**Volume per atom and density of crystals with the fcc structure**

We calculate the volume per atom and density of 15 crystals with the fcc structure with PBE, running the unnamed code, and collect the results in this table.

```
crystal  volume per atom (Å³)  density (g/cm³)
Rh                       14.1            12.16
Ru                       13.8            12.13
Pb                       31.9            10.79
Mo                       16.0             9.95
Co                       10.9             8.97
Cu                       12.0             8.83
Er                       33.6             8.27
Sn                       28.0             7.04
Se                       20.3             6.45
La                       36.8             6.27
Ge                       19.5             6.17
Eu                       41.2             6.12
Al                       16.5             2.72
Na                       37.0             1.03
K                        74.1             0.88
```

K has the largest volume per atom in the table, at 74.1 Å³, and Co has the smallest, at 10.9 Å³. The volume per atom and the density tend to move in opposite directions: a larger volume per atom usually comes with a lower density. The tendency does not hold for Er and Al. Although Er has a larger volume per atom (33.6 Å³, against 16.5 Å³ for Al), its density of 8.27 g/cm³ is higher than the 2.72 g/cm³ of Al. The atoms of Er weigh 167.3 u on average, compared with 27.0 u for Al. This heavier mean mass more than offsets the larger volume per atom and makes Er the denser of the two. The tendency likewise fails for Rh and Co. With 14.1 Å³, the volume per atom of Rh is larger than the 10.9 Å³ of Co, while the density of Rh is higher, at 12.16 g/cm³ against 8.97 g/cm³. Rh is denser than Co despite taking more volume per atom. The reason is the mean atomic mass, 102.9 u for Rh against 58.9 u for Co. The volume per atom hardly separates La (36.8 Å³) from Na (37.0 Å³), yet their densities differ clearly, at 6.27 g/cm³ and 1.03 g/cm³.

Expect slightly low densities here: PBE usually gives volumes a little larger than measured.